The table lists the linear thermal expansion coefficient at 300 K and volume per atom of 13 elemental crystals. All values were calculated with r2SCAN in VASP 6.6.1.

| crystal | structure | linear thermal expansion at 300 K (×10⁻⁶/K) | volume per atom (Å³) |
|---|---|---|---|
| Sn | Cmcm | 4.6 | 38.1 |
| Mo | bcc | 4.9 | 15.7 |
| Ru | hcp | 6.0 | 13.5 |
| Cr | bcc | 6.1 | 11.2 |
| Ge | diamond | 6.3 | 22.9 |
| Ir | fcc | 6.4 | 14.3 |
| Ge | P4_32_12 | 7.5 | 21.0 |
| Nb | bcc | 7.7 | 18.3 |
| V | bcc | 8.1 | 13.3 |
| Rh | P6_3/mmc | 8.3 | 13.8 |
| Pd | R-3m | 12.0 | 15.0 |
| Te | R-3 | 27.0 | 36.8 |
| Te | P3_121 | 29.1 | 36.1 |

Knowing the linear thermal expansion coefficient at 300 K of a crystal here says little about its volume per atom.